## Results for crystals that contain scandium: density, band gap and formation energy

The table lists the density, band gap and formation energy of 7 crystals that contain scandium. All values come from calculations with PBE in the unnamed plane-wave code.

```
crystal              density (g/cm³)  band gap (eV)  formation energy (eV/atom)
ScNb3Al12 (P4mm)                4.11          0.000                     −0.3694
YSc2Al3N6 (Cm)                  4.29          1.035                     −1.3033
Sc4Se3S (Pm-3m)                 4.69          0.000                     −1.6508
ScInO3 (R3c)                    5.49          2.720                     −2.4958
ScBiO3 (R3m)                    6.64          2.871                     −2.3177
Sc3HfN4 (Pm-3m)                 6.68          0.000                     −1.9140
Sc2Cu3Ru3C2 (P-4m2)             7.68          0.000                     −0.0862
```

Of all entries, Sc2Cu3Ru3C2 has the highest density (7.68 g/cm³) and ScNb3Al12 the lowest density (4.11 g/cm³). Knowing the density of a crystal here says little about its formation energy.

Measured band gaps are usually larger than those that PBE gives.